**Calculated Fermi velocity and density of states near the Fermi level of crystals that contain vanadium**

We calculated the Fermi velocity and density of states near the Fermi level of 9 crystals that contain vanadium with r2SCAN+rVV10, using VASP, and collect the results here. Structure relaxation had been done separately, with PBE. Unlike the other columns, the mean atomic mass is taken from the formula rather than calculated.

```
crystal        mean Fermi velocity (×10⁵ m/s)  mean atomic mass (u)  DOS within 0.2 eV of the Fermi level (states/eV per atom)
ScNbVMo (Pm)                            2.945                  71.2                                                       1.14
V3Ga (Cmmm)                             2.988                  55.6                                                       1.01
VPt3 (I4/mmm)                           3.742                 159.0                                                       0.77
VWN2 (P4/mmm)                           3.778                  65.7                                                       0.61
VWAsC (R3m)                             3.189                  80.4                                                       0.56
NbVCN (P3m1)                            3.529                  42.5                                                       0.51
VGe2B (R3m)                             4.102                  51.8                                                       0.50
VWCO (R3m)                              4.516                  65.7                                                       0.44
VSi2B (R3m)                             4.951                  29.5                                                       0.42
```

In this table, ScNbVMo has the highest density of states near the Fermi level, at 1.14 states/eV per atom, and VSi2B the lowest, at 0.42 states/eV per atom. On the whole, a higher Fermi velocity goes with a lower density of states near the Fermi level, but not in every case. One exception is VPt3, with a Fermi velocity of 3.742 ×10⁵ m/s and a density of states near the Fermi level of 0.77 states/eV per atom, compared with VWAsC, with a Fermi velocity of 3.189 ×10⁵ m/s and a density of states near the Fermi level of 0.56 states/eV per atom. Its Fermi velocity is higher, but its density of states near the Fermi level is higher. Taking only the 3 crystals that contain carbon, the mean density of states near the Fermi level is 0.50 states/eV per atom. The remaining crystals average 0.74 states/eV per atom.